## Crystals that contain indium: maximum zone-centre phonon frequency without LO shift and transverse speed of sound

Listed below are 13 crystals that contain indium with their maximum zone-centre phonon frequency without LO shift and transverse speed of sound. The values were calculated in UPET 0.3.1 at the PET-OMat-S level.

```
crystal             max. phonon at Γ, no LO shift (cm⁻¹)  transverse speed of sound (km/s)
InB2N3 (P3m1)                                     1228.1                             4.197
Al2GaIn3N6 (P3m1)                                  751.3                             3.563
ScGaIn2O6 (P-6m2)                                  626.2                             3.343
Ga2InBAs4 (P3m1)                                   576.5                             2.520
InBi2N3 (P-3m1)                                    423.0                             2.291
In3CoCu (P3m1)                                     199.3                             2.150
Ga2In2BiAs3 (P3m1)                                 219.7                             1.754
InAgSeS (Cc)                                       286.9                             1.723
InPdSn (P3m1)                                      165.0                             1.625
In3Cu2Ag2Sn (Pmm2)                                 167.3                             1.416
InAu2Pd (Pmmm)                                     147.1                             1.346
In4CuPd (I422)                                     176.6                             1.244
In3Au7 (C2)                                        145.1                             0.890
```

In most cases, a higher maximum zone-centre phonon frequency without LO shift went with a higher transverse speed of sound. InAgSeS and In3CoCu went against this. With a maximum zone-centre phonon frequency without LO shift of 286.9 cm⁻¹, InAgSeS exceeded In3CoCu, at 199.3 cm⁻¹, yet the transverse speed of sound of InAgSeS was 1.723 km/s and thus lower than the 2.150 km/s of In3CoCu. The maximum zone-centre phonon frequency without LO shift ranged from 145.1 cm⁻¹ for In3Au7 to 1228.1 cm⁻¹ for InB2N3. Averaged over the 3 crystals that contain nitrogen, the maximum zone-centre phonon frequency without LO shift was 800.8 cm⁻¹. For the rest it was 271.0 cm⁻¹.

Some of these crystals exist only on paper, and calculations of this kind could not show whether all of them can be made.